Below you'll find the band gaps of 8 crystals that contain indium. Everything was calculated in GPAW 26.7.0 at the PBEsol level. The mean atomic mass follows directly from the chemical formula, so no calculation was needed for it.

| crystal | band gap (eV) | mean atomic mass (u) |
|---|---|---|
| In3Bi2Sb (Pmm2) | 0.00 | 147.4 |
| In2Bi (P-6m2) | 0.00 | 146.2 |
| In3Sb (Fm-3m) | 0.00 | 116.6 |
| Mn2InAu (P4/mmm) | 0.00 | 105.4 |
| In2CdSe4 (Ama2) | 0.42 | 94.0 |
| AlGa2In2As5 (I-4m2) | 0.19 | 77.1 |
| YSc2InN4 (Cmme) | 0.68 | 43.7 |
| Sc2AlInN4 (P4/mmm) | 0.75 | 36.0 |

Crystals with a larger band gap mostly have a lower mean atomic mass. One exception is In2CdSe4 against AlGa2In2As5: In2CdSe4 has the larger band gap (0.42 eV versus 0.19 eV), but its mean atomic mass is higher, 94.0 u versus 77.1 u. The calculations say nothing about whether each of these crystals can be made, and some of them exist only on paper.